Using PET-OMat-S calculations run in UPET, the mean nearest-neighbour distance and surface energy were determined for 11 films that contain sulfur. The results are shown below.

```
crystal,crystal structure,film,mean nearest-neighbour distance (Å),surface energy (J/m²)
FeS2(001),Pa-3,10.6 Å,2.178,0.971
MnRhS4(010),P2_1/c,11.0 Å,2.229,0.793
MgCdS2(11-20),P3m1,6.1 Å,2.438,0.442
IrSbS(110),Pmn2_1,12.1 Å,2.440,0.911
InAgS2(110),I-42d,8.4 Å,2.463,0.341
Mg4Se3S(11-20),R3m,6.2 Å,2.488,0.483
ZrSeS(110),Imma,8.0 Å,2.535,0.403
BaTaS3(10-10),P6_3/mmc,12.0 Å,2.636,0.161
Cd2SeS(11-20),R-3m,5.9 Å,2.731,0.580
Eu2TeS(110),P4/mmm,6.2 Å,2.970,0.263
Sr2SeS(110),P4/mmm,6.2 Å,3.008,0.338
```

In these crystals, a larger mean nearest-neighbour distance generally goes along with a lower surface energy. The trend does not hold for every pair. For Cd2SeS(11-20) the mean nearest-neighbour distance is 2.731 Å, larger than the 2.463 Å of InAgS2(110), but the surface energy of Cd2SeS(11-20) is 0.580 J/m², which is higher than the 0.341 J/m² found for InAgS2(110). The same kind of departure appears for Sr2SeS(110) and BaTaS3(10-10). The mean nearest-neighbour distance is larger for Sr2SeS(110) than for BaTaS3(10-10) (3.008 Å and 2.636 Å), and yet the surface energy of Sr2SeS(110) is higher (0.338 J/m², compared with 0.161 J/m²). MgCdS2(11-20) and IrSbS(110) have almost the same mean nearest-neighbour distance, 2.438 Å and 2.440 Å, yet their values of the surface energy differ clearly, at 0.442 J/m² and 0.911 J/m².